For each of 15 crystals that contain tantalum, minimum optical phonon frequency, shear modulus, bulk modulus and volume per atom are given. These were obtained with GFN1-xTB, run in tblite.

```json
[
  {"crystal": "TaWMo2S8", "structure": "P-6m2", "min. optical phonon at Γ (cm⁻¹)": 12.27, "shear modulus (GPa)": 26.2, "bulk modulus (GPa)": 58.20, "volume per atom (Å³)": 17.343},
  {"crystal": "TaW6", "structure": "I4/mmm", "min. optical phonon at Γ (cm⁻¹)": 90.13, "shear modulus (GPa)": 147.5, "bulk modulus (GPa)": 303.04, "volume per atom (Å³)": 16.775},
  {"crystal": "TaMo3S8", "structure": "P-6m2", "min. optical phonon at Γ (cm⁻¹)": 12.82, "shear modulus (GPa)": 23.7, "bulk modulus (GPa)": 55.55, "volume per atom (Å³)": 17.648},
  {"crystal": "TaW2MoS8", "structure": "Pmm2", "min. optical phonon at Γ (cm⁻¹)": 20.83, "shear modulus (GPa)": 30.6, "bulk modulus (GPa)": 60.63, "volume per atom (Å³)": 16.977},
  {"crystal": "TaSi3Ge4", "structure": "P-4m2", "min. optical phonon at Γ (cm⁻¹)": 22.31, "shear modulus (GPa)": 11.1, "bulk modulus (GPa)": 77.76, "volume per atom (Å³)": 22.524},
  {"crystal": "TaSi3Ge3C", "structure": "Cm", "min. optical phonon at Γ (cm⁻¹)": 52.99, "shear modulus (GPa)": 20.5, "bulk modulus (GPa)": 83.66, "volume per atom (Å³)": 18.999},
  {"crystal": "TaRu11", "structure": "R32", "min. optical phonon at Γ (cm⁻¹)": 104.28, "shear modulus (GPa)": 150.8, "bulk modulus (GPa)": 229.22, "volume per atom (Å³)": 14.054},
  {"crystal": "TaW7", "structure": "P2/m", "min. optical phonon at Γ (cm⁻¹)": 76.43, "shear modulus (GPa)": 153.7, "bulk modulus (GPa)": 312.37, "volume per atom (Å³)": 16.732},
  {"crystal": "TaW6", "structure": "Fmmm", "min. optical phonon at Γ (cm⁻¹)": 46.75, "shear modulus (GPa)": 138.7, "bulk modulus (GPa)": 282.70, "volume per atom (Å³)": 17.023},
  {"crystal": "TaW3S8", "structure": "Pmm2", "min. optical phonon at Γ (cm⁻¹)": 20.88, "shear modulus (GPa)": 32.9, "bulk modulus (GPa)": 63.16, "volume per atom (Å³)": 16.842},
  {"crystal": "TaW3S8", "structure": "P-6m2", "min. optical phonon at Γ (cm⁻¹)": 11.02, "shear modulus (GPa)": 30.0, "bulk modulus (GPa)": 62.14, "volume per atom (Å³)": 16.994},
  {"crystal": "TaW2MoS8", "structure": "P3m1", "min. optical phonon at Γ (cm⁻¹)": 11.86, "shear modulus (GPa)": 27.3, "bulk modulus (GPa)": 59.85, "volume per atom (Å³)": 17.122},
  {"crystal": "ZrTaW2S8", "structure": "Pmm2", "min. optical phonon at Γ (cm⁻¹)": 20.15, "shear modulus (GPa)": 23.7, "bulk modulus (GPa)": 57.91, "volume per atom (Å³)": 17.826},
  {"crystal": "TaW6", "structure": "C2/m", "min. optical phonon at Γ (cm⁻¹)": 89.82, "shear modulus (GPa)": 153.3, "bulk modulus (GPa)": 309.39, "volume per atom (Å³)": 16.592},
  {"crystal": "TaW2MoS8", "structure": "P-6m2", "min. optical phonon at Γ (cm⁻¹)": 12.99, "shear modulus (GPa)": 28.8, "bulk modulus (GPa)": 60.44, "volume per atom (Å³)": 17.141}
]
```

A tendency is seen: as the bulk modulus rises, the minimum optical phonon frequency mostly rises with it. Against this trend, the minimum optical phonon frequency of TaW3S8 (P-6m2) (11.02 cm⁻¹) is lower than that of ZrTaW2S8 (20.15 cm⁻¹), even though the bulk modulus of TaW3S8 (P-6m2) (62.14 GPa) is higher than that of ZrTaW2S8 (57.91 GPa). A further exception is found for TaW7 and TaRu11: TaW7 has the higher bulk modulus (312.37 GPa against 229.22 GPa), yet its minimum optical phonon frequency is lower than that of TaRu11 (76.43 cm⁻¹ against 104.28 cm⁻¹). Averaged over the 8 crystals that contain sulfur, the minimum optical phonon frequency is 15.35 cm⁻¹. Over the remaining crystals it is 68.96 cm⁻¹.